This table presents the density of states near the Fermi level, work function and net spin moment per atom of 11 films with (100) faces. The values were computed with r2SCAN using VASP 6.6.1. All calculations start from geometries that had been relaxed with PBE.

```
crystal            crystal structure                     film  DOS within 0.2 eV of the Fermi level (states/eV per atom)  work function (eV)  net moment per atom (μB)
PrAg2Si2(100)                 I4/mmm                    4.2 Å                                                       0.88                3.82                     0.470
Co2Cu4Ag(100)                   C2/m                    5.3 Å                                                       0.58                4.58                     0.571
Ni4Pt3(100)                     C2/m                   16.0 Å                                                       0.80                5.10                     0.631
Ni3Pd2(100)                     C2/m                    3.7 Å                                                       0.99                4.73                     0.716
Mn3Al5Fe2Ge5(100)                  –  10 Å, Fe at the surface                                                       0.41                4.53                     0.803
MnGaGe(100)                   P4/nmm                    9.9 Å                                                       0.48                4.53                     0.986
SrFe2As2(100)                 I4/mmm                    6.0 Å                                                       0.41                3.71                     1.095
Fe2SiGe(100)                    P2_1                    4.6 Å                                                       0.60                4.62                     1.140
Co3Ag(100)                    I4/mmm                    5.5 Å                                                       0.77                4.43                     1.468
FeNi2(100)                    I4/mmm                    3.8 Å                                                       0.90                3.99                     1.566
Fe2Ni2Pt(100)                      –   7 Å, Pt at the surface                                                       0.82                4.78                     1.576
```

No clear relation between the density of states near the Fermi level and the work function appears in this table. For the 4 crystals that contain nickel, the density of states near the Fermi level averages 0.88 states/eV per atom. The other crystals have a mean value of 0.59 states/eV per atom.